## Computed elastic constant C11, elastic constant C44 and minimum optical phonon frequency of crystals of space group P-3m1

The table lists elastic constant C11, elastic constant C44 and minimum optical phonon frequency for 7 crystals of space group P-3m1. I calculated every value with PET-MAD-S 1.6, running UPET 0.3.1.

| crystal | C11 (GPa) | C44 (GPa) | min. optical phonon at Γ (cm⁻¹) |
|---|---|---|---|
| Ti3WN4 | 471.57 | 211.42 | 124.10 |
| TiMoN2 | 454.81 | 233.24 | 201.57 |
| TaNb2C3 | 403.49 | 183.99 | 87.84 |
| NbMo2N3 | 332.29 | 124.84 | -134.88 |
| CaAg2S2 | 93.55 | 23.12 | 71.89 |
| BaPb2As2 | 49.15 | 20.68 | 53.04 |
| SrSn2Sb2 | 45.87 | 14.95 | 47.74 |

In terms of elastic constant C44, the range runs from 14.95 GPa for SrSn2Sb2 up to 233.24 GPa for TiMoN2. Broadly speaking, a crystal with a higher elastic constant C44 also has a higher elastic constant C11, but the pattern is not strict. Against this, TiMoN2 has a higher elastic constant C44 than Ti3WN4 (233.24 GPa against 211.42 GPa), while its elastic constant C11 is lower: 454.81 GPa against 471.57 GPa. Taking the 3 crystals that contain nitrogen, the mean elastic constant C44 is 189.83 GPa, against 60.69 GPa for the rest. You will see some negative values among the phonon frequencies. Those are imaginary frequencies, and they mean the structure isn't stable in this form.